Calculated maximum atomic spin moment and maximum gap near the Fermi level of aluminium vacancies

Listed below are 9 aluminium vacancies together with their maximum atomic spin moment and maximum gap near the Fermi level. Each value comes from a calculation with PBEsol in GPAW 26.7.0.

| crystal | crystal structure | defect | max. spin moment of an atom (μB) | max. gap near the Fermi level (eV) |
|---|---|---|---|---|
| Al2B3N5 | Cm | Al vacancy (site 2 of 2), cell of 29 atoms | 0.175 | 3.075 |
| Al4SnO8 | C2/m | Al vacancy (4-fold site), cell of 38 atoms | 0.320 | 2.983 |
| MgAlInO4 | R3m | Al vacancy, cell of 27 atoms | 0.335 | 2.295 |
| RbKAl2F8 | Cmmm | Al vacancy, cell of 23 atoms | 0.410 | 5.153 |
| Al3As2P | I-4m2 | Al vacancy (next to 4 As), cell of 29 atoms | 0.069 | 1.016 |
| Al4GeO8 | C2/m | Al vacancy (4-fold site), cell of 25 atoms | 0.394 | 3.616 |
| LiAlH4 | Cmm2 | Al vacancy, +0.75% biaxial strain in the (110) plane, cell of 47 atoms | 0.159 | 1.671 |
| LaAlO3 | Cmcm | Al vacancy (site 2 of 2), cell of 29 atoms | 0.411 | 3.993 |
| Al5InN6 | R3 | Al vacancy (site 1 of 3), cell of 23 atoms | 0.256 | 1.925 |

The maximum gap near the Fermi level ranges from 1.016 eV for the Al vacancy in Al3As2P to 5.153 eV for the Al vacancy in RbKAl2F8. The maximum atomic spin moment and the maximum gap near the Fermi level mostly move in the same direction. A crystal with a larger maximum atomic spin moment usually also has a larger maximum gap near the Fermi level. One exception: the Al vacancy in MgAlInO4 has a larger maximum atomic spin moment than the Al vacancy in Al2B3N5 (0.335 μB against 0.175 μB), while the maximum gap near the Fermi level of the Al vacancy in MgAlInO4 is smaller (2.295 eV against 3.075 eV).